Distance to the site's neighbours and substitution energy of gallium-doped crystals

For 19 gallium-doped crystals, we calculated the distance to the site's neighbours and substitution energy with PBE in the unnamed code, and the results are gathered in the table below.

\begin{tabular}{lrrrr}
\hline
crystal & crystal structure & defect & mean distance to neighbours (Å) & substitution energy (eV) \\
\hline
Zn2CdSb2P4 & P-42m & Ga-doped, cell of 36 atoms & 2.542 & 0.0 \\
Si4Ge5Sn & I-4m2 & Ga-doped, cell of 30 atoms & 2.471 & 0.0 \\
Si3Ge3Sn2C2 & Cm & Ga-doped, cell of 30 atoms & 2.093 & -0.7 \\
GeSn2C & Cm & Ga-doped, cell of 36 atoms & 2.039 & -0.6 \\
Co4SiGe3 & R3 & Ga-doped, cell of 32 atoms & 2.667 & 0.4 \\
In2Ni3S2 & R-3m & Ga-doped, cell of 28 atoms & 2.644 & 0.2 \\
V2Si3C5 & P3m1 & Ga-doped, cell of 40 atoms & 2.019 & 1.6 \\
In3Ni2 & P-3m1 & Ga-doped, cell of 30 atoms & 2.529 & -0.3 \\
NiPtSiGe & Pm & Ga-doped, cell of 32 atoms & 2.710 & 2.3 \\
Ta2SiGe & Imm2 & Ga-doped, cell of 32 atoms & 2.885 & 0.3 \\
MnZn & CsCl type & Ga-doped, cell of 32 atoms & 2.617 & -0.1 \\
CrNiAs & P-62m & Ga-doped, cell of 27 atoms & 2.464 & 0.4 \\
Si3SnO8 & Immm & Ga-doped, cell of 48 atoms & 1.976 & 3.6 \\
ZrHfAl4C5 & R3m & Ga-doped, cell of 33 atoms & 2.059 & 1.2 \\
Ge2BiSb3Te8 & P1 & Ga-doped, cell of 28 atoms & 3.007 & -0.3 \\
In7Sb3As4 & C2 & Ga-doped, cell of 28 atoms & 2.588 & 0.0 \\
NiPdSiGe & Pmn2\_1 & Ga-doped, cell of 32 atoms & 2.614 & -0.1 \\
TiCoSi & P-62m & Ga-doped, cell of 27 atoms & 2.543 & 1.2 \\
WSiC2 & P6\_3mc & Ga-doped, cell of 32 atoms & 2.074 & 1.1 \\
\hline
\end{tabular}

If we compare the substitution energy with the distance to the site's neighbours, no consistent pattern appears for these crystals. The distance to the site's neighbours ranges from 1.976 Å for Ga-doped Si3SnO8 up to 3.007 Å for Ga-doped Ge2BiSb3Te8. The 5 crystals that contain carbon have a mean distance to the site's neighbours of 2.057 Å, while the others have a mean of 2.590 Å.